This entry collects density, formation energy and mean nearest-neighbour distance for 14 crystals that contain antimony. The values come from AM05 calculations carried out in Quantum ESPRESSO. Mean atomic masses are taken from the chemical formula rather than from the calculations.

```
crystal	structure	mean atomic mass (u)	density (g/cm³)	formation energy (eV/atom)	mean nearest-neighbour distance (Å)
Al4SbAs3	P3m1	56.8	3.9	-0.29	2.490
Ca3SbAs	Pm-3m	63.4	3.3	-0.88	2.942
LiScRhSb	F-43m	69.1	7.1	-0.86	2.754
BaCaLi2Sb2	P-3m1	72.5	4.4	-0.94	2.990
VFeSb	half-Heusler	76.2	8.1	-0.24	2.473
Zn3SbAs	Pm-3m	78.6	6.0	0.44	2.581
LiYRhSb	F-43m	80.1	7.5	-0.84	2.842
BaLiSb	P-6m2	88.7	4.7	-0.89	3.052
In4SbAsP2	P-42m	89.7	5.2	-0.15	2.619
AlGaIn2Sb3As	Amm2	95.8	5.3	-0.12	2.625
AlGaInSb3	P3m1	96.1	5.2	-0.09	2.684
VOsSb	half-Heusler	121.0	11.1	-0.01	2.602
Ta3Sb	Pm-3n	166.2	15.4	-0.16	2.696
Ta6AuSb	Pm-3	175.6	16.5	-0.07	2.677
```

On the whole, the density tends to be higher where the mean atomic mass is higher. Compare AlGaInSb3 and VFeSb: the mean atomic mass is higher for AlGaInSb3 (96.1 u as opposed to 76.2 u), yet the density of AlGaInSb3 is lower, at 5.2 g/cm³ against 8.1 g/cm³. Although the atoms of AlGaInSb3 are heavier, it is the less dense of the two, because they take up more room: 30.9 Å³ per atom against 15.5 Å³ for VFeSb. Density is mean atomic mass divided by volume per atom, so the larger volume more than offsets the extra mass.